## Crystals that contain germanium: calculated band gap, density and mean nearest-neighbour distance

Calculated values of the band gap, density and mean nearest-neighbour distance for 8 crystals that contain germanium are summarized below. The calculations used rVV10 as implemented in VASP.

```
crystal,structure,band gap (eV),density (g/cm³),mean nearest-neighbour distance (Å)
Hf2SiGeO8,I-4m2,4.4,7.03,1.778
NiGe,Pnma,0.0,7.72,2.369
Ge2SeS,Pmn2_1,1.0,4.52,2.543
Ge4Te2SeS,Pm,0.7,5.02,2.614
GeSnS2,P4/mmm,0.0,4.53,2.860
Ge2TeS,P4/mmm,0.0,5.04,2.928
GeSnSe2,P4/mmm,0.0,5.50,2.976
GeSnTe2,P4/mmm,0.0,5.91,3.154
```

Of all entries, GeSnTe2 shows the largest mean nearest-neighbour distance and Hf2SiGeO8 the smallest, at 3.154 Å and 1.778 Å respectively. Crystals with a larger mean nearest-neighbour distance tend to have a smaller band gap, although the trend is not strict. An example that departs from the trend is Ge4Te2SeS. Its mean nearest-neighbour distance of 2.614 Å lies above the 2.369 Å of NiGe, yet its band gap is larger: 0.7 eV against 0.0 eV. In the series GeSnS2 2.860 Å, GeSnSe2 2.976 Å, GeSnTe2 3.154 Å, only one element changes, moving down a group of the periodic table, and the mean nearest-neighbour distance rises at each step.